Here you find 7 films with (110) faces that contain tin. For each of them, the work function and density of states near the Fermi level were calculated with PBE in CP2K, and the table shows the results. The crystal structures were relaxed beforehand with PBEsol, a different method from the one used for these calculations.

```
crystal	crystal structure	film	work function (eV)	DOS within 0.2 eV of the Fermi level (states/eV per atom)
IrSnO4(110)	I4_1md	4.6 Å	5.93	0.774
Ni2AuSn(110)	Heusler	8.6 Å	4.83	0.636
Sn(110)	I4_1/amd	8.2 Å	4.46	0.649
SnSb(110)	rock salt	17.2 Å	4.43	0.518
MnNi2Sn(110)	Heusler	8.4 Å	4.20	0.615
Al6Co5Cu5Sn4(110)	–	10 Å, Sn at the surface	4.17	0.554
Ti3Sn(110)	Fm-3m	4.6 Å	4.08	1.269
```

For these crystals, knowing the work function tells you little about the density of states near the Fermi level. The largest work function in the table belongs to IrSnO4(110) and the smallest work function to Ti3Sn(110).